Band gaps for a set of crystals that contain gallium

This section reports the band gaps of 15 crystals that contain gallium. The values were computed at the LAK level using VASP 6.6.1. The structures were not relaxed at the level used here. They were relaxed beforehand with PBE. The column of mean atomic masses is derived from the formula, not from the calculations.

```
crystal     structure  mean atomic mass (u)  band gap (eV)
GaIr3        P6_3/mmc                 161.6            0.0
GaTlAu           Imma                 157.0            0.0
Ga4In2As5P         Pm                  76.2            0.8
CrGaFeCu         P4mm                  60.3            0.0
Nb2GaAsS4       P-3m1                  57.3            0.0
YGa3N4          Pm-3m                  44.3            0.0
Ga3InO6            Cm                  42.0            2.2
Al2Ga3P5        I-4m2                  41.8            2.3
NaGaP2S7           C2                  34.5            2.6
AlGa3O6            Cm                  33.2            3.4
AlGaO3             Cm                  28.9            3.9
Sc2AlGaO6          R3                  28.3            5.1
Al2GaN3            Cm                  27.6            4.1
GaAl3N4            Pm                  25.8            4.4
ScGa2B3N6        P3m1                  25.1            1.8
```

Among the 6 entries that contain aluminium, the mean band gap is 3.9 eV. Among the other entries, it is 0.8 eV. Where the band gap is larger, the mean atomic mass is mostly lower. The tendency does not hold for AlGa3O6 and ScGa2B3N6: AlGa3O6 has the larger band gap, 3.4 eV against 1.8 eV, but a higher mean atomic mass, 33.2 u against 25.1 u.